## Crystals of space group P6_3mc: lattice parameters a

I calculated the lattice parameters a of 6 crystals of space group P6_3mc with PBE, using the unnamed code, and the table lists the results. Of the quantities listed, only the mean atomic mass is not a calculated value, because it is given by the formula.

| crystal | a (Å) | mean atomic mass (u) |
|---|---|---|
| PbI2 | 4.67 | 153.7 |
| CdI2 | 4.33 | 122.1 |
| ZnS | 3.85 | 48.7 |
| SnS2 | 3.70 | 60.9 |
| SnCl | 3.50 | 77.1 |
| SiC | 3.10 | 20.0 |

Where one crystal has a larger lattice parameter a than another, its mean atomic mass is usually higher too. The tendency does not hold for ZnS and SnCl: with 3.85 Å the lattice parameter a of ZnS is larger than the 3.50 Å of SnCl, while the mean atomic mass of ZnS, 48.7 u, is lower than that of SnCl, 77.1 u. I find the largest lattice parameter a for PbI2 and the smallest for SiC, at 4.67 Å and 3.10 Å respectively.